This table lists maximum shift of a host atom, outward shift of the neighbours and defect formation energy for 7 point defects in crystals that contain cobalt. All values were calculated with SevenNet-0 in SevenNet.

| crystal | crystal structure | defect | max. shift of a host atom (Å) | mean outward shift of neighbours (Å) | defect formation energy (eV) |
|---|---|---|---|---|---|
| Zr6Al16Co7 | Fm-3m | Co vacancy (site 1 of 2), cell of 28 atoms | 0.010 | 0.01 | 1.4 |
| TaNbCo6 | P4/mmm | Nb vacancy, cell of 31 atoms | 0.077 | -0.08 | 2.6 |
| Co4WMo | F-43m | Co-on-Mo antisite, cell of 24 atoms | 0.105 | -0.03 | 0.7 |
| TiCo6Mo | P-6m2 | Co vacancy (site 1 of 2), cell of 23 atoms | 0.114 | -0.02 | 1.5 |
| Co3NiSi8 | Pmmm | Co vacancy (site 2 of 2), cell of 23 atoms | 0.115 | -0.07 | 1.9 |
| CoPt3Si4 | Pm | Pt vacancy (site 2 of 3), cell of 31 atoms | 0.344 | -0.11 | 1.7 |
| Al8Co3 | C2/m | Al vacancy (site 4 of 4), cell of 32 atoms | 1.236 | -0.09 | -0.9 |

The maximum shifts of a host atom mostly run against the outward shifts of the neighbours. A crystal with a larger outward shift of the neighbours usually has a smaller maximum shift of a host atom. The Co vacancy in TiCo6Mo and the Nb vacancy in TaNbCo6 run against this tendency. The outward shift of the neighbours of the Co vacancy in TiCo6Mo is larger, at -0.02 Å against -0.08 Å. Yet its maximum shift of a host atom is larger, at 0.114 Å against 0.077 Å. The maximum shift of a host atom ranges from 0.010 Å for the Co vacancy in Zr6Al16Co7 to 1.236 Å for the Al vacancy in Al8Co3.